# Calculated band gaps of crystals that contain germanium

Calculated values of the band gaps follow for 9 crystals that contain germanium. The method is PBEsol+D3, and the program is GPAW. Before these calculations, the structures were relaxed with r2SCAN. The mean atomic mass is not a calculated result. It follows from the formula.

```
crystal            structure  band gap (eV)  mean atomic mass (u)
Cd2GeSnAs4               I-4          0.000                 89.48
BaGeO3      cubic perovskite          0.000                 51.59
GeSnO4                  P321          2.361                 42.56
GeC                     P3m1          1.980                 42.32
Cu3Si2GeP6                C2          0.000                 42.11
Ge3N4                   P31c          2.273                 39.13
ZnGeO3                   R3c          1.714                 37.20
MgCdSiGeO6                R3          3.100                 33.34
Mg3ZnGe2O8              R-3m          2.447                 29.40
```

A higher mean atomic mass generally goes with a smaller band gap. Compare GeSnO4 with ZnGeO3: the mean atomic mass is 42.56 u and 37.20 u, so GeSnO4 has the higher mean atomic mass. The band gap of GeSnO4 (2.361 eV) is nevertheless larger than that of ZnGeO3 (1.714 eV). Compare GeC and Cu3Si2GeP6: mean atomic mass 42.32 u and 42.11 u, band gap 1.980 eV and 0.000 eV. The first pair is close, the second is not.